Calculated shear modulus, mean nearest-neighbour distance, bulk modulus and density for crystals that contain silver

The table lists 14 crystals that contain silver with their shear modulus, mean nearest-neighbour distance, bulk modulus and density, calculated with PET-OMAD-S in UPET.

```
crystal              shear modulus (GPa)  mean nearest-neighbour distance (Å)  bulk modulus (GPa)  density (g/cm³)
Na2Ag4S3 (C2/m)                       13                                2.561                  40             5.40
NaAgCl2 (P4/mmm)                      14                                2.740                  42             4.02
In3AgSbAsSe2 (Pmm2)                   17                                2.649                  49             5.72
CuAg3Br4 (Pm-3m)                      10                                2.796                  56             6.71
LiMg2Ag3 (P-3m1)                      19                                2.776                  60             6.20
AlGaAg2Se2S2 (P-4)                    18                                2.380                  63             4.95
MgScAg2 (Heusler)                     30                                2.881                  76             6.43
Al6CuAg (P4/mmm)                      31                                2.748                  88             4.49
InAg6Sn (P4/mmm)                      21                                2.933                 104            10.16
AlCu2Ag2 (I4mm)                       30                                2.570                 121             8.71
Nb3Ag (Fm-3m)                         35                                2.820                 167             9.29
Ag2Mo3 (C2/m)                         49                                2.604                 210            10.69
AgW2O6 (Fm-3m)                       104                                2.014                 235             8.31
AgIr3 (P4/mmm)                       130                                2.679                 257            19.34
```

Crystals with a higher bulk modulus mostly have a higher density as well. The tendency does not hold for Al6CuAg and CuAg3Br4. Although Al6CuAg has the higher bulk modulus, 88 GPa compared with 56 GPa, its density of 4.49 g/cm³ is lower than the 6.71 g/cm³ of CuAg3Br4. AgW2O6 and InAg6Sn also do not follow the rule. Judged by bulk modulus, AgW2O6 ranks above InAg6Sn (235 GPa against 104 GPa), whereas its density is lower than that of InAg6Sn, at 8.31 g/cm³ compared with 10.16 g/cm³. The density ranges from 4.02 g/cm³ for NaAgCl2 to 19.34 g/cm³ for AgIr3.